### Table of shear modulus, density of states near the Fermi level and elastic constant C44 for crystals that contain nitrogen

Using the unnamed code with r2SCAN, the shear modulus, density of states near the Fermi level and elastic constant C44 were calculated for 14 crystals that contain nitrogen. The table shows the results. The mean atomic mass is not a result of the calculations. It follows directly from the formula.

\begin{tabular}{lrrrrr}
\hline
crystal & structure & shear modulus (GPa) & DOS within 0.2 eV of the Fermi level (states/eV per atom) & C44 (GPa) & mean atomic mass (u) \\
\hline
TiWN & I4\_1md & 135.1 & 0.492 & 122.5 & 81.90 \\
Ta2VN3 & P-62m & 190.8 & 0.177 & 192.6 & 75.81 \\
HfNbCN & P4/mmm & 188.0 & 0.352 & 151.5 & 74.35 \\
TaMo2N3 & R32 & 197.5 & 0.507 & 160.7 & 69.15 \\
TaNb3N4 & P-6m2 & 218.2 & 0.170 & 215.3 & 64.46 \\
ZrTaNb2N4 & P-6m2 & 195.8 & 0.221 & 175.3 & 64.25 \\
Zr4Al2CN & P-3m1 & 98.5 & 0.381 & 108.8 & 55.61 \\
HfV3N4 & P4/mmm & 157.0 & 0.800 & 127.5 & 48.42 \\
Zr2TiNbN4 & P-6m2 & 148.3 & 0.404 & 104.1 & 47.41 \\
MgZr2BrN3 & P4/mmm & 70.6 & 0.160 & 29.8 & 46.95 \\
Ca3GeN & Pm-3m & 40.5 & 0.712 & 45.8 & 41.37 \\
Ca6SiGeN2 & Fm-3m & 41.7 & 0.768 & 46.0 & 36.92 \\
Li5ZrAs2N & P4/mmm & 47.3 & 0.073 & 37.6 & 32.20 \\
Li5TiAs2N & P4/mmm & 52.8 & 0.105 & 53.7 & 27.38 \\
\hline
\end{tabular}

For the elastic constant C44, the extremes are TaNb3N4 at 215.3 GPa and MgZr2BrN3 at 29.8 GPa. A higher shear modulus mostly goes with a higher elastic constant C44 in this table. MgZr2BrN3 goes against this tendency. Its shear modulus is higher than that of Ca6SiGeN2 (70.6 GPa against 41.7 GPa), yet its elastic constant C44, 29.8 GPa, is lower than the 46.0 GPa of Ca6SiGeN2. Splitting the table, the 4 crystals that contain tantalum give a mean elastic constant C44 of 186.0 GPa and the remaining ones 82.7 GPa.